# Crystals of three elements: mean nearest-neighbour distance, static permittivity and refractive index

The table below covers 6 crystals of three elements. For each one it gives the mean nearest-neighbour distance, static permittivity and refractive index as I computed them with r2SCAN in the unnamed plane-wave code.

```
crystal  structure  mean nearest-neighbour distance (Å)  static relative permittivity  long-wavelength refractive index
Sc2InN3      P-3m1                               2.2602                            42                             2.894
ThSn2O6      P-31m                               2.0998                            15                             1.982
GaBP2           Cm                               2.0737                            11                             3.119
ThHf2O6       C2/m                               2.0574                            17                             2.002
MgV2O6        C2/m                               1.7321                            11                             1.971
MgAs2O6       C2/m                               1.7185                            20                             1.784
```

As a rough trend, the entries with a larger mean nearest-neighbour distance also have a higher refractive index. It doesn't hold for every pair. For Sc2InN3 I get a mean nearest-neighbour distance of 2.2602 Å and a refractive index of 2.894, for GaBP2 a mean nearest-neighbour distance of 2.0737 Å and a refractive index of 3.119, so Sc2InN3 has the larger mean nearest-neighbour distance but its refractive index is lower. GaBP2 and ThHf2O6 have nearly the same mean nearest-neighbour distance (2.0737 Å and 2.0574 Å), but their refractive index differs clearly: 3.119 against 2.002.